### Table of Fermi velocity and density of states near the Fermi level for crystals of three elements

For 9 crystals of three elements we calculated the Fermi velocity and density of states near the Fermi level with WC in ABINIT, and the results are gathered in the table below. The geometries were taken from an earlier relaxation with PBEsol. Note on the columns: the mean atomic mass follows from the formula alone and does not depend on the calculations.

\begin{tabular}{lrrrr}
\hline
crystal & structure & mean Fermi velocity (×10⁵ m/s) & mean atomic mass (u) & DOS within 0.2 eV of the Fermi level (states/eV per atom) \\
\hline
TiAl2Rh & P-6m2 & 3.347 & 51.2 & 0.813 \\
NbAlCo2 & P4/mmm & 3.840 & 59.4 & 0.735 \\
TaAlCo2 & P4/mmm & 3.738 & 81.4 & 0.721 \\
HfCrC2 & P4/mmm & 3.057 & 63.6 & 0.540 \\
TiAl2Ag & P-6m2 & 3.938 & 52.4 & 0.462 \\
LiCd2Pt & Heusler & 10.549 & 106.7 & 0.316 \\
HfNbC2 & P4/mmm & 7.029 & 73.9 & 0.297 \\
LiIn2Pt & Heusler & 10.840 & 107.9 & 0.250 \\
LiGa2Pt & Heusler & 10.812 & 85.4 & 0.224 \\
\hline
\end{tabular}

On the whole, the Fermi velocity runs against the density of states near the Fermi level: where the density of states near the Fermi level is higher, the Fermi velocity tends to be lower. NbAlCo2 and HfCrC2 break the pattern: NbAlCo2 has the higher density of states near the Fermi level of the two (0.735 states/eV per atom versus 0.540 states/eV per atom), and still its Fermi velocity (3.840 ×10⁵ m/s) is higher than that of HfCrC2 (3.057 ×10⁵ m/s). Splitting the table helps here: the 3 crystals that contain platinum reach a mean Fermi velocity of 10.734 ×10⁵ m/s, and the remaining ones 4.158 ×10⁵ m/s. The highest Fermi velocity in the table belongs to LiIn2Pt (10.840 ×10⁵ m/s), and the lowest to HfCrC2 (3.057 ×10⁵ m/s).